Point defects in crystals that contain selenium: change in volume per atom and density of states near the Fermi level

Here are 18 point defects in crystals that contain selenium, and for each one we've got the change in volume per atom and density of states near the Fermi level, computed with PBE+D3(BJ) using VASP.

```
crystal      crystal structure                                                                 defect  change in volume (%)  DOS within 0.4 eV of the Fermi level (states/eV per atom)
Sc3Se3N                  P-62m                                                                16.7% C                -0.163                                                       0.14
ReMo3Se4S4                  Pm                                                               12.5% Br                 3.501                                                       0.19
ZrGeSeS3                  P3m1                                                                8.33% P                -1.030                                                       0.24
PtSeS                     P3m1                                              I-doped, cell of 27 atoms                 6.183                                                       0.24
TaMoSe4                  P-6m2                                             Br-doped, cell of 24 atoms                 1.004                                                       0.25
Pt2SnSe6                 P-3m1                                             Br-doped, cell of 36 atoms                 1.570                                                       0.25
Sn2TeSeS2                 P3m1  Bi-doped, −0.75% biaxial strain in the (0001) plane, cell of 24 atoms                 2.510                                                       0.28
Hf4Te5Se3                 P3m1                                                                16.7% P                -2.006                                                       0.31
TiPt2Se6                 P-3m1                                              P-doped, cell of 36 atoms                -1.010                                                       0.31
PtSnSe4                  P-3m1                                                                  25% P                -5.654                                                       0.31
Pt2TeSe2S                 P3m1                                             Cl-doped, cell of 24 atoms                 1.684                                                       0.32
Pt4Te3Se3S2               P3m1                                                                 25% Cl                 1.709                                                       0.37
HfTaW2Se8                P-6m2                                                                12.5% P                -2.839                                                       0.39
TaReW2Se8                 Pmm2                                              V-doped, cell of 24 atoms                -0.212                                                       0.43
TaSe2                CdI2 type                       25% P, −2.25% biaxial strain in the (0001) plane                -4.125                                                       0.43
Ga2Hg2TeSe3               P3m1                                                                 25% Cd                -0.173                                                       0.44
HfTaSe4                  P-6m2                                              I-doped, cell of 24 atoms                 1.868                                                       0.54
ReMo3Se8                  Pmm2                                             In-doped, cell of 24 atoms                 2.388                                                       0.55
```

The range of change in volume per atom runs from -5.654 % for PtSnSe4 with 25% P up to 6.183 % for I-doped PtSeS. If you try to line up density of states near the Fermi level against change in volume per atom here, no pattern really shows up. Take the 6 crystals that contain sulfur: mean change in volume per atom 2.426 %. The others: mean change in volume per atom -0.779 %.